## Exercise: comparing Poisson's ratio, mean nearest-neighbour distance, bulk modulus and elastic constant C11 across crystals of two elements

For this exercise, 14 crystals of two elements were calculated with SevenNet-0 in SevenNet, and the table gives their Poisson's ratio, mean nearest-neighbour distance, bulk modulus and elastic constant C11.

| crystal | Poisson's ratio | mean nearest-neighbour distance (Å) | bulk modulus (GPa) | C11 (GPa) |
|---|---|---|---|---|
| BP (zinc blende) | 0.33 | 1.9624 | 184.84 | 248 |
| GaN (zinc blende) | 0.30 | 1.9684 | 183.44 | 248 |
| CdO (zinc blende) | 0.40 | 2.2291 | 87.77 | 99 |
| AlP (zinc blende) | 0.34 | 2.3832 | 86.05 | 114 |
| GaP (zinc blende) | 0.33 | 2.3848 | 71.13 | 100 |
| Co2Ni (CdI2 type) | 0.33 | 2.4620 | 174.14 | 295 |
| Co2Rh (CdI2 type) | 0.36 | 2.4798 | 214.67 | 353 |
| NiCu3 (Cu3Au type) | 0.37 | 2.5389 | 151.38 | 189 |
| MnIr (P4/mmm) | 0.33 | 2.6288 | 214.34 | 388 |
| NiTe (NiAs type) | 0.45 | 2.6530 | 111.27 | 136 |
| CdSe (zinc blende) | 0.37 | 2.6899 | 44.97 | 56 |
| CoAg2 (CdI2 type) | 0.38 | 2.7253 | 104.30 | 195 |
| TiPd (P4/mmm) | 0.44 | 2.7927 | 147.67 | 145 |
| TiAu8 (I4/mmm) | 0.46 | 2.8815 | 140.95 | 151 |

In this set, no crystal has an elastic constant C11 above that of MnIr (388 GPa), and none has one below that of CdSe (56 GPa). If we order the crystals by bulk modulus, the elastic constant C11 mostly increases along the list as well. A case that runs against it is TiPd, whose bulk modulus of 147.67 GPa exceeds the 104.30 GPa of CoAg2, while its elastic constant C11 of 145 GPa is lower than the value for CoAg2, 195 GPa. In the series BP 248 GPa, AlP 114 GPa, GaP 100 GPa, only one element changes, and the elastic constant C11 decreases every time it is replaced by the next heavier one. Of the crystals in the table, 3 contain cobalt. Their mean elastic constant C11 is 281 GPa, compared with 170 GPa for all the others.